**Calculated refractive index, shear modulus and band gap across crystals of space group I-4**

In what follows, 10 crystals of space group I-4 are compared by their refractive index, shear modulus and band gap, all calculated with PBEsol in the unnamed code.

```
crystal      long-wavelength refractive index  shear modulus (GPa)  band gap (eV)
CaIn2Te4                                  3.0                  6.0            1.1
CaMgGaAgSe4                               2.5                  8.9            1.3
ScAlCuAgS4                                2.7                 14.1            1.5
MgZnGaAgS4                                2.5                 23.2            1.8
BeAg2GeS4                                 2.8                 24.0            1.3
BeSeO4                                    1.7                 26.3            4.3
LiAgB2Se4                                 2.8                 27.4            1.8
LiAgB2S4                                  2.6                 37.1            1.9
YV2InO8                                   2.4                 49.0            2.0
LiAgB2O4                                  1.9                 75.5            2.6
```

In general, a larger band gap goes together with a higher shear modulus, though not in every case. An exception appears with BeSeO4 and LiAgB2S4. Although BeSeO4 has the larger band gap (4.3 eV against 1.9 eV), its shear modulus of 26.3 GPa is lower than the 37.1 GPa of LiAgB2S4. On average, the shear modulus is 50.3 GPa for the 3 crystals that contain oxygen, against 20.1 GPa for the rest.

Band gaps from PBEsol usually come out smaller than measured values.